Crystals of space group Pmm2 and their calculated density and mean nearest-neighbour distance

The table below lists the density and mean nearest-neighbour distance of 13 crystals of space group Pmm2, as calculated with r2SCAN in GPAW 26.7.0.

| crystal | density (g/cm³) | mean nearest-neighbour distance (Å) |
|---|---|---|
| KInTeS | 3.55 | 2.725 |
| CsAlTeS | 3.72 | 2.665 |
| Si5Sn3 | 4.10 | 2.480 |
| AlIn2BSb4 | 5.45 | 2.531 |
| Zr3Hf2Ti3Si8 | 6.15 | 2.645 |
| CdHgTeS | 6.47 | 2.648 |
| SiSnPbC | 6.72 | 2.367 |
| Nb3MoN4 | 8.42 | 2.206 |
| NbVNi6 | 8.94 | 2.463 |
| TaNb7N8 | 9.22 | 2.203 |
| HfTiMo2N4 | 9.63 | 2.152 |
| TaNb3Co12 | 10.32 | 2.462 |
| TiNbW2C4 | 10.69 | 2.185 |

A larger mean nearest-neighbour distance is generally accompanied by a lower density in this table. Consider, as a counterexample, CdHgTeS and Si5Sn3. The mean nearest-neighbour distance is 2.648 Å for CdHgTeS and 2.480 Å for Si5Sn3, whereas the density is 6.47 g/cm³ and 4.10 g/cm³, so the density of CdHgTeS is higher despite its larger mean nearest-neighbour distance. The mean nearest-neighbour distance ranges from 2.152 Å for HfTiMo2N4 to 2.725 Å for KInTeS.